# Maximum shift of a host atom and outward shift of the neighbours for germanium vacancies

Calculations with PET-OMat-S in UPET gave the maximum shift of a host atom and outward shift of the neighbours shown here. The table contains 9 germanium vacancies.

| crystal | crystal structure | defect | max. shift of a host atom (Å) | mean outward shift of neighbours (Å) |
|---|---|---|---|---|
| SiGe2 | Pmn2_1 | Ge vacancy (next to 4 Si), cell of 23 atoms | 2.207 | −0.62 |
| SiGe11 | P3m1 | Ge vacancy (site 6 of 11), cell of 47 atoms | 0.550 | −0.17 |
| Si13Ge3 | R3m | Ge vacancy (site 3 of 3), cell of 31 atoms | 0.540 | −0.17 |
| Si2Ge | Imm2 | Ge vacancy, cell of 29 atoms | 0.496 | −0.34 |
| MnGeO3 | R-3 | Ge vacancy, cell of 39 atoms | 0.454 | 0.24 |
| Si9Ge | R3m | Ge vacancy, cell of 39 atoms | 0.295 | −0.22 |
| Si5Ge | P3m1 | Ge vacancy, cell of 23 atoms | 0.235 | −0.16 |
| Ge2PBr | – | Ge vacancy (5-fold site), sheet, cell of 31 atoms | 0.229 | 0.00 |
| Si2Ge3SnN8 | Imm2 | Ge vacancy (6-fold site), cell of 27 atoms | 0.195 | 0.15 |

The largest outward shift of the neighbours in the table belongs to the Ge vacancy in MnGeO3, at 0.24 Å. The smallest belongs to the Ge vacancy in SiGe2, at −0.62 Å. The outward shift of the neighbours mostly falls as the maximum shift of a host atom rises. Crystals with a larger maximum shift of a host atom usually show a smaller outward shift of the neighbours. The Ge vacancy in SiGe11 and the Ge vacancy in Si2Ge go against this tendency. The Ge vacancy in SiGe11 has the larger maximum shift of a host atom of the two (0.550 Å against 0.496 Å). Yet its outward shift of the neighbours is larger (−0.17 Å against −0.34 Å).